For 10 crystals that contain barium I computed the band gaps using LDA as implemented in GPAW 26.7.0. The values are collected below. The crystal structures were relaxed beforehand with HSE06, not with the method used here. The mean atomic mass is determined by the formula and is not a computed result.

```json
[
  {"crystal": "Ba4BiPSe", "structure": "I4mm", "mean atomic mass (u)": 124.0, "band gap (eV)": 0.2},
  {"crystal": "Ba2SrCaLi4Bi4", "structure": "C2/m", "mean atomic mass (u)": 105.5, "band gap (eV)": 0.3},
  {"crystal": "Ba2Ca2BiPS", "structure": "I4mm", "mean atomic mass (u)": 89.5, "band gap (eV)": 0.4},
  {"crystal": "BaSrPb2O6", "structure": "Imm2", "mean atomic mass (u)": 73.5, "band gap (eV)": 0.4},
  {"crystal": "BaSrLi2Bi2", "structure": "P-3m1", "mean atomic mass (u)": 109.5, "band gap (eV)": 0.5},
  {"crystal": "BaW2O6", "structure": "C2/m", "mean atomic mass (u)": 66.8, "band gap (eV)": 1.2},
  {"crystal": "BaNbNO2", "structure": "P4mm", "mean atomic mass (u)": 55.2, "band gap (eV)": 1.4},
  {"crystal": "Ba2SrS3", "structure": "Immm", "mean atomic mass (u)": 76.4, "band gap (eV)": 2.0},
  {"crystal": "BaSnF6", "structure": "R-3m", "mean atomic mass (u)": 46.3, "band gap (eV)": 4.9},
  {"crystal": "BaGeF6", "structure": "R-3m", "mean atomic mass (u)": 40.5, "band gap (eV)": 5.8}
]
```

Crystals with a higher mean atomic mass mostly have a smaller band gap, though not without exceptions. Ba2SrS3 does not fit this: its mean atomic mass is higher than that of BaW2O6 (76.4 u against 66.8 u), yet its band gap is larger (2.0 eV against 1.2 eV). I get a mean band gap of 0.3 eV for the 4 crystals that contain bismuth and 2.6 eV for the remaining ones. LDA usually gives band gaps below the measured values.